Films with (11-20) faces that contain phosphorus and their density of states near the Fermi level and work function

The density of states near the Fermi level and work function of 10 films with (11-20) faces that contain phosphorus follow. They were calculated with VASP, using r2SCAN. Before these calculations, the structures were relaxed with PBEsol.

```
crystal,crystal structure,film,DOS within 0.2 eV of the Fermi level (states/eV per atom),work function (eV)
MoP(11-20),P6_3/mmc,8.0 Å,0.729,4.46
CaMn2P2(11-20),P-3m1,3.7 Å,0.539,3.40
NiMoP2(11-20),P6_3/mmc,6.6 Å,0.498,4.86
B3PN2(11-20),P3m1,4.1 Å,0.125,5.26
Hf2AsP(11-20),P6_3/mmc,5.5 Å,0.359,4.01
SrMn2P2(11-20),P-3m1,3.8 Å,0.575,2.92
Al2PN(11-20),R-3m,7.8 Å,0.248,4.71
GaSbP6(11-20),R3m,14.5 Å,0.168,4.98
TaP(11-20),WC type,11.5 Å,0.335,4.08
Mo5P2C3(11-20),–,"7 Å, P at the surface",0.531,4.52
```

- There is a negative tendency. Where the work function is larger, the density of states near the Fermi level is mostly lower.
- An exception: MoP(11-20) has a larger work function than CaMn2P2(11-20) (4.46 eV against 3.40 eV). Its density of states near the Fermi level is higher all the same (0.729 states/eV per atom against 0.539 states/eV per atom).
- NiMoP2(11-20) and TaP(11-20) form a further exception. With 4.86 eV, NiMoP2(11-20) has a larger work function than TaP(11-20) with 4.08 eV. But the density of states near the Fermi level of NiMoP2(11-20) is higher: 0.498 states/eV per atom for NiMoP2(11-20), 0.335 states/eV per atom for TaP(11-20).
- The work function ranges from 2.92 eV for SrMn2P2(11-20) to 5.26 eV for B3PN2(11-20).